### Band gaps across crystals of space group Pmm2

Table entries give the band gaps for 7 crystals of space group Pmm2. These values come from LDA calculations carried out in VASP. The crystal structures had been relaxed with PBE before these calculations. Unlike the other columns, the mean atomic mass comes from the formula alone.

```
crystal,mean atomic mass (u),band gap (eV)
Zn6B2C3O3,35.57,0.0
VWCN,65.20,0.0
YScAl2N4,30.48,0.7
NbPb2BiO6,81.23,1.5
CaZr2SnO6,43.72,2.8
BaZr2SnO6,53.45,2.8
SrZr2SnO6,48.48,2.9
```

The series CaZr2SnO6 2.8 eV, SrZr2SnO6 2.9 eV, BaZr2SnO6 2.8 eV shows no steady trend in the band gap as one element moves down its group. Knowing the mean atomic mass of a crystal in this table says little about its band gap. A mean band gap of 2.8 eV is found for the 3 crystals that contain zirconium. The rest of the table gives a mean of 0.6 eV.